**Films that contain zinc: calculated minimum direct gap and ionisation energy**

Using VASP 6.6.1, we computed the minimum direct gap and ionisation energy of 12 films that contain zinc at the PBE level. The results are listed in the table.

| crystal | crystal structure | film | minimum direct gap (eV) | ionisation energy (eV) |
|---|---|---|---|---|
| Zn2Cd3Se3S2(010) | Cm | 4.2 Å | 2.2 | 5.879 |
| ZnTe(11-20) | wurtzite | 10.9 Å | 1.8 | 5.303 |
| Zn2TeS(110) | – | 9 Å, S at the surface | 1.1 | 5.467 |
| ZnCdHgTe3(010) | Cm | 9.2 Å | 1.1 | 5.171 |
| MgZnF4(100) | Cmmm | 13.4 Å | 4.4 | 8.983 |
| ZnBe3TeSe2S(010) | Cm | 7.6 Å | 1.9 | 6.034 |
| Zn2Cd2Hg2Te3S3(010) | – | 9 Å, S at the surface | 0.6 | 5.443 |
| Zn4CdSe5(11-20) | R3m | 4.1 Å | 2.2 | 5.827 |
| ZnHgSe2(10-10) | P6_3mc | 3.7 Å | 1.1 | 5.452 |
| ZnCd2S3(11-20) | P3m1 | 6.1 Å | 1.9 | 5.945 |
| ZnGeAs2(110) | I-42d | 8.1 Å | 0.9 | 4.941 |
| SrZn2As2(11-20) | P-3m1 | 6.4 Å | 0.5 | 3.885 |

A higher ionisation energy is, for most of the crystals, accompanied by a larger minimum direct gap. This trend is not without exceptions. Zn2TeS(110) has a higher ionisation energy than ZnTe(11-20) (5.467 eV against 5.303 eV), yet its minimum direct gap is smaller (1.1 eV against 1.8 eV).